## Results for volume per atom and density of crystals of space group P-6m2

This table contains 6 crystals of space group P-6m2. Their volume per atom and density were computed in the unnamed code with HSEsol. The mean atomic mass in the table is not a result of the calculations but follows from the formula.

\begin{tabular}{lrrr}
\hline
crystal & volume per atom (Å³) & mean atomic mass (u) & density (g/cm³) \\
\hline
Nb4MoC2N3 & 10.51 & 53.4 & 8.431 \\
Nb4WC2N3 & 10.54 & 62.2 & 9.792 \\
InAu2Bi & 23.24 & 179.4 & 12.823 \\
Nb4VC2N3 & 10.31 & 48.9 & 7.872 \\
CrMoP2 & 12.74 & 52.5 & 6.838 \\
TaNb4C2N3 & 10.75 & 61.9 & 9.553 \\
\hline
\end{tabular}

The density ranges from 6.838 g/cm³ for CrMoP2 to 12.823 g/cm³ for InAu2Bi. Where the density is higher, the mean atomic mass is mostly higher too. This tendency is not followed by Nb4VC2N3 and CrMoP2. Although Nb4VC2N3 has the higher density (7.872 g/cm³, compared with 6.838 g/cm³ for CrMoP2), its mean atomic mass of 48.9 u is lower than the 52.5 u of CrMoP2. That CrMoP2 is less dense than Nb4VC2N3 despite its heavier atoms follows from the space they occupy. The volume per atom is 12.74 Å³ in CrMoP2 and 10.31 Å³ in Nb4VC2N3, and since density is mean atomic mass over volume per atom, the larger volume of CrMoP2 decides the comparison.